The table below lists the density of states near the Fermi level, formation energy, volume per atom and density of 17 crystals of space group C2/m, which I calculated with PBE in GPAW.

| crystal | DOS within 0.2 eV of the Fermi level (states/eV per atom) | formation energy (eV/atom) | volume per atom (Å³) | density (g/cm³) |
|---|---|---|---|---|
| FeMoB8 | 0.1 | -0.135 | 7.966 | 4.967 |
| MnFeB8 | 0.1 | -0.204 | 7.348 | 4.458 |
| Zn4Cu | 0.2 | -0.044 | 14.020 | 7.700 |
| Na2GePbS4 | 0.2 | -0.597 | 22.356 | 4.216 |
| NbWSi4 | 0.3 | -0.407 | 14.238 | 7.563 |
| TaWSi2Ge2 | 0.3 | -0.189 | 15.076 | 10.394 |
| Li2Ag5 | 0.3 | -0.113 | 17.131 | 7.661 |
| Ti2Ta3C5 | 0.3 | -0.805 | 10.845 | 10.697 |
| TaNbN2 | 0.4 | -0.949 | 10.838 | 11.563 |
| NiCu5 | 0.4 | 0.008 | 11.816 | 8.817 |
| NbW7 | 0.4 | -0.040 | 16.307 | 17.563 |
| GaIn | 0.4 | 0.045 | 23.586 | 6.496 |
| Co2NiSn2S2 | 0.5 | -0.340 | 16.132 | 7.030 |
| WMo6 | 0.6 | -0.003 | 15.811 | 11.396 |
| Ni2WMo2 | 0.7 | 0.079 | 13.915 | 11.769 |
| MnNi2Pt | 1.1 | -0.096 | 12.921 | 11.804 |
| RhRu | 1.2 | 0.044 | 13.934 | 12.154 |

- The density and the density of states near the Fermi level mostly rise together in this table: a higher density usually goes with a higher density of states near the Fermi level.
- For Ti2Ta3C5 and Co2NiSn2S2, the trend is reversed: Ti2Ta3C5 has the higher density of the two (10.697 g/cm³ and 7.030 g/cm³), but the density of states near the Fermi level of Ti2Ta3C5 (0.3 states/eV per atom) is lower than that of Co2NiSn2S2 (0.5 states/eV per atom).
- A similar departure occurs for Zn4Cu relative to GaIn: the density is higher for Zn4Cu (7.700 g/cm³ versus 6.496 g/cm³), but the density of states near the Fermi level is lower for Zn4Cu (0.2 states/eV per atom versus 0.4 states/eV per atom).
- NbW7 has the highest density in the table, at 17.563 g/cm³, while the lowest density, 4.216 g/cm³, belongs to Na2GePbS4.
- The mean density is 12.230 g/cm³ among the 3 crystals that contain niobium and 8.540 g/cm³ among the others.

As is usual for PBE, the volumes are likely slightly too large and the densities correspondingly slightly too low.